**Crystals of three elements compared by elastic constant C13, shear modulus and effective electron mass**

The 12 crystals of three elements in this table are compared by elastic constant C13, shear modulus and effective electron mass. The calculations used PBE and were run in VASP 6.6.1.

| crystal | structure | C13 (GPa) | shear modulus (GPa) | electron mass (mₑ) |
|---|---|---|---|---|
| SrMg2Bi2 | P-3m1 | 18.0 | 22 | 0.032 |
| BaLiBi | P-62m | 18.5 | 16 | 0.105 |
| MgZnTe2 | P3m1 | 22.9 | 16 | 0.117 |
| Mg2PCl | P3m1 | 22.9 | 15 | 0.262 |
| YAgSe2 | P3m1 | 31.1 | 11 | 0.162 |
| ScAlSb2 | R3m | 32.0 | 9 | 0.633 |
| AlIn5P6 | P3m1 | 33.4 | 33 | 0.064 |
| MgHgS2 | P3m1 | 36.2 | 17 | 0.117 |
| Si2GeC3 | P3m1 | 54.6 | 169 | 0.367 |
| Si5PbN8 | R-3m | 85.9 | 180 | 0.296 |
| LuYO3 | R3c | 91.7 | 69 | 0.440 |
| ScAlO3 | R32 | 117.0 | 100 | 1.862 |

As a rule, a higher elastic constant C13 goes with a higher shear modulus, though not in every case. The tendency does not hold for ScAlSb2 and SrMg2Bi2. The elastic constant C13 of ScAlSb2, 32.0 GPa, is higher than that of SrMg2Bi2, 18.0 GPa, but its shear modulus, 9 GPa, is lower than the 22 GPa of SrMg2Bi2. Among the 4 crystals that contain magnesium, the shear modulus averages 18 GPa, and among the others it averages 73 GPa.